I ran r2SCAN+rVV10 calculations in VASP 6.6.1 on 10 crystals with the wurtzite structure to get their lattice parameter a and minimum direct gap. The table gives the results.

| crystal | a (Å) | minimum direct gap (eV) |
|---|---|---|
| BN | 2.54 | 8.9 |
| BeO | 2.69 | 8.5 |
| AlN | 3.10 | 4.9 |
| BP | 3.18 | 2.9 |
| GaN | 3.18 | 2.3 |
| AlAs | 4.00 | 2.3 |
| PbO | 4.20 | 2.1 |
| ZnSe | 3.98 | 1.9 |
| AlSb | 4.35 | 1.4 |
| SiGe | 3.90 | 0.8 |

Where the lattice parameter a is larger, the minimum direct gap tends to be smaller, with some exceptions. Compare PbO with SiGe: the first has the larger lattice parameter a (4.20 Å against 3.90 Å) and still the larger minimum direct gap (2.1 eV against 0.8 eV). In the series BN 8.9 eV, AlN 4.9 eV, GaN 2.3 eV, where only one element changes down its group, the minimum direct gap decreases every time. The largest minimum direct gap here belongs to BN, at 8.9 eV. At the other end is SiGe, with 0.8 eV. The 3 crystals that contain nitrogen have a mean minimum direct gap of 5.4 eV, the others one of 2.8 eV.